Computed elastic constant C44 and Poisson's ratio of selected crystals that contain oxygen

We calculated the elastic constant C44 and Poisson's ratio of 9 crystals that contain oxygen with MACE-MPA-0 in MACE 0.3.16, and the table summarizes the results.

| crystal | structure | C44 (GPa) | Poisson's ratio |
|---|---|---|---|
| Cu3AuO2 | R-3m | 2.01 | 0.4748 |
| CuO | P4_2/mmc | 15.38 | 0.4049 |
| LiSbO2 | R-3m | 30.74 | 0.3965 |
| ZnGaIn3CdO8 | R3m | 44.57 | 0.3347 |
| Zn2SO | P4/mmm | 45.82 | 0.2793 |
| Sr2FeBiO6 | Fm-3m | 67.03 | 0.2956 |
| ScFeO3 | R3c | 69.04 | 0.3128 |
| MgSc2HfO6 | R3 | 78.56 | 0.2820 |
| Sr2VAsO6 | P4/mmm | 91.90 | 0.2714 |

Of all the crystals listed, Sr2VAsO6 has the highest elastic constant C44, at 91.90 GPa. The lowest value belongs to Cu3AuO2, at 2.01 GPa. The Poisson's ratio and the elastic constant C44 tend to move in opposite directions here: a higher Poisson's ratio usually comes with a lower elastic constant C44. The trend does not hold for ScFeO3 and Zn2SO. The Poisson's ratio is 0.3128 for ScFeO3 and 0.2793 for Zn2SO, while the elastic constant C44 is 69.04 GPa and 45.82 GPa respectively, so the elastic constant C44 of ScFeO3 is higher. Whether all of these crystals can be made is not something these calculations show, and some of them exist only on paper.